Table of calculated surface energy and mean nearest-neighbour distance for films with (11-20) faces

The following table contains 7 films with (11-20) faces. For each, the surface energy and mean nearest-neighbour distance were computed with PET-MAD-S 1.6 in UPET.

| crystal | crystal structure | film | surface energy (J/m²) | mean nearest-neighbour distance (Å) |
|---|---|---|---|---|
| AlAgO2(11-20) | R-3m | 7.3 Å | 1.41 | 1.889 |
| LuYO3(11-20) | P6_3/mmc | 3.6 Å | 1.21 | 2.104 |
| AuSn(11-20) | NiAs type | 8.6 Å | 0.76 | 2.814 |
| BaPdAs(11-20) | P-6m2 | 10.8 Å | 0.84 | 2.742 |
| In(11-20) | R-3m | 9.0 Å | 0.38 | 3.227 |
| Sc2AlGaN4(11-20) | P3m1 | 6.6 Å | 1.61 | 1.921 |
| Na3YCl6(11-20) | R-3 | 10.5 Å | 0.32 | 2.631 |

There is a general tendency for the mean nearest-neighbour distance to be smaller in crystals with a higher surface energy. Not every pair follows the trend, however. AuSn(11-20) has a higher surface energy than Na3YCl6(11-20), with 0.76 J/m² compared with 0.32 J/m², but its mean nearest-neighbour distance of 2.814 Å is larger than the 2.631 Å of Na3YCl6(11-20).